### Calculated band gaps for crystals of space group R3 that contain oxygen

The table lists band gaps for 11 crystals of space group R3 that contain oxygen, calculated with RPBE in SIESTA. Structures were relaxed beforehand with PBE. The mean atomic mass column comes from the formula, not from the calculations.

```
crystal	band gap (eV)	mean atomic mass (u)
TiIn3O6	0.0	48.83
LaYCr2O6	1.6	42.78
Al2In2S3O3	0.0	42.78
Cu2GeSnO6	0.0	41.44
LuAl2GaO6	3.7	39.47
Sc2MnFeO6	0.0	29.67
Sc2CrFeO6	0.6	29.37
Li7BiO6	1.9	25.25
Li7TaO6	4.4	23.25
Li7SbO6	3.5	19.02
Li7NbO6	3.7	16.96
```

Mean band gap: 3.4 eV for the 4 crystals that contain lithium, 0.8 eV for the others. Crystals with a higher mean atomic mass mostly have a smaller band gap, with some exceptions. One exception: the mean atomic mass of LaYCr2O6 is higher than that of Sc2MnFeO6, 42.78 u against 29.67 u, yet its band gap, 1.6 eV, is larger than 0.0 eV. These calculations do not show whether all of these crystals can be made. Some exist only on paper.